Calculations with PBEsol in Quantum ESPRESSO provide the maximum atomic spin moment and work function of 9 films with (100) faces, which are set out in the table below.

\begin{tabular}{lrrrr}
\hline
crystal & crystal structure & film & max. spin moment of an atom (μB) & work function (eV) \\
\hline
FeCo(100) & Cmmm & 8.4 Å & 2.9 & 4.23 \\
NbVO4(100) & P-42\_1m & 7.0 Å & 1.0 & 5.22 \\
Mn2AlB2(100) & Cmmm & 5.7 Å & 2.0 & 4.31 \\
Co3Ag(100) & Pmmn & 6.2 Å & 1.9 & 5.02 \\
Fe4Co(100) & C2/m & 11.4 Å & 2.8 & 4.29 \\
InFe2Sb(100) & P2\_1 & 10.0 Å & 2.4 & 4.39 \\
BaNbMnAs2(100) & I-4m2 & 8.0 Å & 3.0 & 3.73 \\
CaMnZn2(100) & P4/nmm & 6.1 Å & 2.6 & 3.34 \\
MoO2(100) & P4\_2/mnm & 6.9 Å & 0.5 & 4.53 \\
\hline
\end{tabular}

Broadly speaking, the maximum atomic spin moment falls as the work function rises in this set, so that crystals with a larger work function mostly show a smaller maximum atomic spin moment. An exception can be seen in FeCo(100) compared with CaMnZn2(100), since FeCo(100) has a larger work function (4.23 eV as opposed to 3.34 eV) but a larger maximum atomic spin moment (2.9 μB as opposed to 2.6 μB). Of all the crystals listed, NbVO4(100) shows the largest work function (5.22 eV), while the smallest work function belongs to CaMnZn2(100) (3.34 eV).